Below are 13 crystals that contain selenium. Their minimum direct gap and mean nearest-neighbour distance were computed at the vdW-DF-C09 level with SIESTA.

```
crystal,structure,minimum direct gap (eV),mean nearest-neighbour distance (Å)
K2Se,antifluorite,2.4,3.288
Sc2Se3,R-3m,1.8,2.640
ZrSeS,P3m1,1.2,2.601
LiBiSe2,R-3m,1.0,2.834
Ga2SeS,P-6m2,0.9,2.422
MgZnSe2,R-3m,0.9,2.674
Sn3Se2S4,C2/m,0.8,2.633
Mo2Te3Se,Pmn2_1,0.8,2.649
WMoTe2Se2,P-6m2,0.8,2.642
Pt2SeS3,P3m1,0.7,2.428
Sn4Se3S,Pm,0.6,2.761
ScSb3Te5Se,Pm,0.5,2.904
GaAgSe2,I-42d,0.3,2.501
```

Now we compare the mean nearest-neighbour distance with the minimum direct gap. In this table, no clear relation between them can be seen. Two crystals can match in the mean nearest-neighbour distance and still differ in the minimum direct gap. For Sc2Se3 and MgZnSe2 the mean nearest-neighbour distances are 2.640 Å and 2.674 Å. The minimum direct gaps are 1.8 eV and 0.9 eV.